**Calculated minimum optical phonon frequency and Poisson's ratio for crystals that contain phosphorus**

This file covers 10 crystals that contain phosphorus. Their minimum optical phonon frequency and Poisson's ratio are results of calculations with SevenNet-l3i5 in SevenNet 0.13.0, not measured values.

| crystal | min. optical phonon at Γ (cm⁻¹) | Poisson's ratio |
|---|---|---|
| Ru2P (P-62m) | -59.4 | 0.4451 |
| Ta2NbAs2P (Pm) | 62.1 | 0.3851 |
| BaSrZnP2 (Cmc2_1) | 54.0 | 0.3114 |
| BaFe2AsP (I4mm) | 79.0 | 0.2890 |
| Ba2Sr2P2O (I4/mmm) | 31.5 | 0.2854 |
| In3SbP2 (I-4m2) | 52.8 | 0.2831 |
| Al2GaInSbP3 (P1) | 70.2 | 0.2691 |
| Li6AsPO8 (P23) | 85.6 | 0.2577 |
| InP (wurtzite) | 69.7 | 0.2545 |
| Si2P2O (Cmc2_1) | 113.7 | 0.1400 |

- A higher minimum optical phonon frequency goes, for most of the crystals, with a lower Poisson's ratio.
- The tendency does not hold for Ta2NbAs2P and Ba2Sr2P2O. Although the minimum optical phonon frequency of Ta2NbAs2P is higher (62.1 cm⁻¹ compared with 31.5 cm⁻¹), its Poisson's ratio, 0.3851, is higher than that of Ba2Sr2P2O, 0.2854.
- BaFe2AsP and In3SbP2 also do not follow the tendency. The minimum optical phonon frequency of BaFe2AsP is 79.0 cm⁻¹ and that of In3SbP2 is 52.8 cm⁻¹, so BaFe2AsP has the higher minimum optical phonon frequency. Its Poisson's ratio, however, is 0.2890, which is higher than the 0.2831 of In3SbP2.

The table reports imaginary phonon frequencies as negative values. A structure with one or more of these is not stable in the form listed. These calculations do not indicate which of the crystals can actually be made. Some of the entries exist only on paper.